# Values of formation energy, lattice parameter a and band gap in crystals of space group Ima2 that contain sulfur

For 9 crystals of space group Ima2 that contain sulfur, we calculated the formation energy, lattice parameter a and band gap with r2SCAN, using VASP. The results are collected in the table below. The mean atomic mass needs no calculation beyond the formula of each crystal.

| crystal | formation energy (eV/atom) | mean atomic mass (u) | a (Å) | band gap (eV) |
|---|---|---|---|---|
| Mg2SeS | -1.553 | 39.9 | 8.1922 | 3.4 |
| CdZnS2 | -0.862 | 60.5 | 7.9631 | 1.9 |
| GeSnSeS3 | -0.327 | 61.1 | 7.5414 | 0.4 |
| WSnSeS3 | -0.459 | 79.6 | 7.8452 | 0.0 |
| PtSnSeS3 | -0.471 | 81.5 | 7.5232 | 0.7 |
| In2TeS | -0.457 | 97.3 | 6.8507 | 0.2 |
| CdHgSeS | -0.487 | 106.0 | 8.5389 | 0.3 |
| PbSeS | -0.399 | 106.1 | 7.6778 | 0.2 |
| Tl2SeS | -0.346 | 129.9 | 6.9884 | 0.6 |

Crystals with a higher formation energy mostly show a smaller lattice parameter a, although not every pair need follow this. One exception is given by GeSnSeS3 and In2TeS: the formation energy is higher for GeSnSeS3 (-0.327 eV/atom) than for In2TeS (-0.457 eV/atom), while the lattice parameter a is larger for GeSnSeS3 (7.5414 Å) than for In2TeS (6.8507 Å). Of all the entries, CdHgSeS reaches the largest lattice parameter a (8.5389 Å), while In2TeS has the smallest lattice parameter a (6.8507 Å).